### Mean nearest-neighbour distance, lattice parameter b and formation energy across crystals of space group Pm that contain platinum

This table holds calculated values of the mean nearest-neighbour distance, lattice parameter b and formation energy for 7 crystals of space group Pm that contain platinum. The calculations were done in CP2K 2026.2 at the PBE level. The mean atomic mass is not a calculated result. It follows directly from the chemical formula.

```
crystal      mean nearest-neighbour distance (Å)  mean atomic mass (u)  b (Å)  formation energy (eV/atom)
Al6Ni4CuPt                                  2.51                  54.6   2.95                     -0.6277
Ni3PtSi2Ge2                                 2.36                  71.6   3.49                     -0.4146
PdPt3Si2Ge2                                 2.46                 111.6   3.67                     -0.5135
Ni3Pt3SiGe2                                 2.40                 103.9   3.54                     -0.3888
Zr4CoPt3Si4                                 2.54                  93.5   3.90                     -1.0888
Zr2PtWSi4                                   2.53                  84.2   3.73                     -0.5447
Ni3PtSiGe3                                  2.38                  77.1   3.53                     -0.3636
```

There is a general tendency for the lattice parameter b to be larger in crystals whose mean atomic mass is higher. Not every pair follows this. Although PdPt3Si2Ge2 has a higher mean atomic mass than Zr4CoPt3Si4 (111.6 u against 93.5 u), its lattice parameter b is smaller (3.67 Å against 3.90 Å). We see the same kind of departure when comparing Ni3Pt3SiGe2 with Zr2PtWSi4. Here Ni3Pt3SiGe2 has the higher mean atomic mass, 103.9 u as opposed to 84.2 u, and yet its lattice parameter b (3.54 Å) is smaller than that of Zr2PtWSi4 (3.73 Å).